For 7 tungsten vacancies, outward shift of the neighbours, maximum shift of a host atom and defect formation energy were calculated with PET-OMAD-S+D3(BJ) using UPET 0.3.1. The results are given below.

| crystal | crystal structure | defect | mean outward shift of neighbours (Å) | max. shift of a host atom (Å) | defect formation energy (eV) |
|---|---|---|---|---|---|
| WMo3S8 | P-6m2 | W vacancy, cell of 47 atoms | -0.044 | 0.1 | 6.2 |
| W2SeS3 | Pmn2_1 | W vacancy (next to 3 S and 3 Se), cell of 23 atoms | -0.022 | 0.4 | 5.4 |
| WSeS | – | W vacancy, sheet, cell of 35 atoms | -0.052 | 0.1 | 5.0 |
| WS2 | – | W vacancy, sheet, cell of 35 atoms | 0.015 | 0.1 | 5.7 |
| W2Mo2TeSe7 | P3m1 | W vacancy (site 2 of 2), cell of 35 atoms | -0.084 | 0.1 | 4.4 |
| WMoS4 | P-3m1 | W vacancy, cell of 47 atoms | -0.044 | 0.1 | 6.2 |
| W4TeSe7 | Cm | W vacancy (site 4 of 4), cell of 23 atoms | -0.064 | 0.1 | 3.4 |

Separating the 4 crystals that contain selenium from the others gives mean defect formation energies of 4.5 eV and 6.0 eV, respectively. Crystals with a larger outward shift of the neighbours tend to have a higher defect formation energy as well. The W vacancy in W2SeS3 and the W vacancy in WMo3S8 do not follow this tendency. The W vacancy in W2SeS3 has the larger outward shift of the neighbours (-0.022 Å against -0.044 Å), but its defect formation energy is lower (5.4 eV against 6.2 eV).

The defects are neutral, and their energies refer to atoms exchanged with the pure elements.